### Data brief on crystals of three elements: minimum direct gap and effective electron mass

This brief covers 13 crystals of three elements. The minimum direct gap and effective electron mass in the table come from my PBE calculations in PySCF 2.15.1. All calculations start from structures relaxed with r2SCAN. The mean atomic mass needs no calculation. It is fixed by the formula.

```
crystal	mean atomic mass (u)	minimum direct gap (eV)	electron mass (mₑ)
Pb3SeS2 (I4/mmm)	127.4	0.4	0.14
Cs2IBr (P4/mmm)	118.2	3.9	0.29
CsPbBr3 (cubic perovskite)	116.0	1.8	0.22
Au3AsS3 (R3m)	108.9	0.7	0.24
CsGeBr3 (cubic perovskite)	89.1	0.7	0.13
AlGa2Sb3 (P3m1)	88.6	0.3	0.02
CsCaBr3 (cubic perovskite)	82.5	4.8	0.33
AlGa2As3 (P3m1)	65.2	0.8	0.05
Al3As2P (P3m1)	43.6	2.2	0.35
AlGa2P3 (P3m1)	43.2	1.8	0.39
HfSi7C8 (Pm)	29.4	1.8	0.42
Si7SnC8 (Pm)	25.7	1.7	0.34
AlBN2 (P-4m2)	16.5	3.2	0.41
```

The minimum direct gap is largest for CsCaBr3 and smallest for AlGa2Sb3, at 4.8 eV and 0.3 eV respectively. On the whole, the minimum direct gap follows the effective electron mass: a larger effective electron mass mostly comes with a larger minimum direct gap. Compare HfSi7C8 with CsCaBr3: HfSi7C8 has the larger effective electron mass (0.42 mₑ versus 0.33 mₑ), but a minimum direct gap (1.8 eV) that is smaller than that of CsCaBr3 (4.8 eV). Likewise, AlGa2P3 and Cs2IBr do not follow the pattern. The larger effective electron mass belongs to AlGa2P3 (0.39 mₑ vs. 0.29 mₑ for Cs2IBr), while the minimum direct gap of AlGa2P3, 1.8 eV, is smaller than that of Cs2IBr, 3.9 eV. The series AlGa2P3 1.8 eV, AlGa2As3 0.8 eV, AlGa2Sb3 0.3 eV varies a single element down its group. The minimum direct gap falls throughout. Averaged over the 4 crystals that contain bromine, the minimum direct gap is 2.8 eV, against 1.4 eV for the rest.